**Films that contain oxygen: mean nearest-neighbour distance, band gap and electron affinity**

This entry collects the mean nearest-neighbour distance, band gap and electron affinity of 11 films that contain oxygen. The values are results of PBE calculations performed with GPAW 26.7.0.

```
crystal	crystal structure	film	mean nearest-neighbour distance (Å)	band gap (eV)	electron affinity (eV)
NiWO4(001)	P2/c	5.0 Å	1.808	0.264	6.24
Zn2CdO3(010)	Imm2	15.3 Å	2.001	0.609	5.45
Cd2SnO4(010)	Pbam	10.1 Å	2.118	0.665	5.23
TiO2(001)	C2/m	6.3 Å	1.870	2.516	4.37
NaAlO2(010)	Pna2_1	7.1 Å	1.868	3.001	2.70
MgSiO3(11-20)	R3c	9.8 Å	1.752	3.367	3.12
ZrO2(100)	Pca2_1	10.6 Å	2.018	3.738	3.35
TaAlO4(110)	C2/m	10.9 Å	1.860	3.759	3.22
ZrHfO4(100)	I-4m2	8.0 Å	2.004	3.925	2.79
YTaO4(010)	C2/c	5.5 Å	1.923	4.058	3.01
Al2O3(10-11)	R-3c	6.0 Å	1.831	4.779	3.33
```

At the upper end of the range in electron affinity stands NiWO4(001), with 6.24 eV. At the lower end stands NaAlO2(010), with 2.70 eV. A tendency is apparent: the electron affinity is mostly smaller in those crystals where the band gap is larger.

Compare Al2O3(10-11) and NaAlO2(010): the band gap is larger for Al2O3(10-11) (4.779 eV against 3.001 eV), whereas the electron affinity of Al2O3(10-11) is larger (3.33 eV against 2.70 eV). This does not follow the tendency. Taking separately the 3 crystals that contain aluminium, one obtains a mean electron affinity of 3.08 eV. The remaining crystals give 4.20 eV.